Table of ionisation energy, electron affinity and minimum direct gap for films with (11-20) faces

The ionisation energy, electron affinity and minimum direct gap of 8 films with (11-20) faces are listed below. They were computed with VASP, using PBEsol+D3(BJ). The structures used here come from an earlier relaxation with r2SCAN.

\begin{tabular}{lrrrrr}
\hline
crystal & crystal structure & film & ionisation energy (eV) & electron affinity (eV) & minimum direct gap (eV) \\
\hline
AlBN2(11-20) & R3m & 5.7 Å & 5.34 & 2.66 & 2.830 \\
CaSb2O6(11-20) & P-31m & 10.6 Å & 7.17 & 5.25 & 1.920 \\
ZnSe(11-20) & wurtzite & 8.1 Å & 5.86 & 3.74 & 2.119 \\
Zn2BeSe2S(11-20) & P3m1 & 3.8 Å & 6.19 & 3.09 & 3.109 \\
Si2Ge2SnC(11-20) & P3m1 & 3.8 Å & 4.94 & 4.31 & 0.828 \\
Al2GaAs3(11-20) & P3m1 & 4.0 Å & 5.55 & 3.74 & 1.914 \\
CaBe2As2(11-20) & P-3m1 & 7.7 Å & 4.12 & 2.78 & 1.819 \\
CaCd2P2(11-20) & P-3m1 & 8.6 Å & 4.35 & 3.65 & 0.695 \\
\hline
\end{tabular}

In most cases, a larger minimum direct gap goes with a higher ionisation energy. AlBN2(11-20) does not fit the pattern when set beside CaSb2O6(11-20). Its minimum direct gap is larger (2.830 eV against 1.920 eV). Its ionisation energy is lower (5.34 eV against 7.17 eV). For CaSb2O6(11-20) and Al2GaAs3(11-20), the minimum direct gap is nearly the same, 1.920 eV against 1.914 eV. The ionisation energy differs clearly, 7.17 eV against 5.55 eV.